We calculated the band gaps of 6 crystals of space group Immm with PBEsol+U, using VASP, and collected the results in the table. The structures themselves were relaxed with PBEsol, not with the method used for the values. The formula alone determines the mean atomic mass, so that column is not a result of the calculations.

| crystal | mean atomic mass (u) | band gap (eV) |
|---|---|---|
| BaFe2P2I2 | 80.68 | 0.000 |
| Ba2CuO3 | 64.37 | 0.000 |
| TiIr2WO8 | 62.01 | 0.000 |
| AlNiF5 | 25.81 | 4.821 |
| AlFeF5 | 25.40 | 3.751 |
| Li2TiO3 | 18.29 | 2.523 |

Averaged over the 3 crystals that contain oxygen, the band gap is 0.841 eV. The remaining crystals average 2.857 eV. There is a clear tendency in the table. Crystals whose mean atomic mass is higher usually have a band gap that is smaller. One pair that goes against it is AlNiF5 (mean atomic mass 25.81 u, band gap 4.821 eV) and Li2TiO3 (mean atomic mass 18.29 u, band gap 2.523 eV). AlNiF5 has the higher mean atomic mass, yet its band gap is larger.